Below are the calculated volume per atom, minimum optical phonon frequency and maximum zone-centre phonon frequency without LO shift of 6 crystals of space group Fm-3m that contain gold. All values were obtained with PBEsol in VASP 6.6.1.

| crystal | volume per atom (Å³) | min. optical phonon at Γ (cm⁻¹) | max. phonon at Γ, no LO shift (cm⁻¹) |
|---|---|---|---|
| Au3Bi | 19.9 | 58 | 85.4 |
| Au3Pb | 19.6 | 74 | 99.3 |
| Au3Sn | 18.7 | 80 | 109.0 |
| InAu3 | 18.0 | 81 | 124.9 |
| CdAu3 | 17.6 | 84 | 136.3 |
| Li3Au | 15.0 | 177 | 377.8 |

The ranking by volume per atom is exactly the ranking by minimum optical phonon frequency, inverted.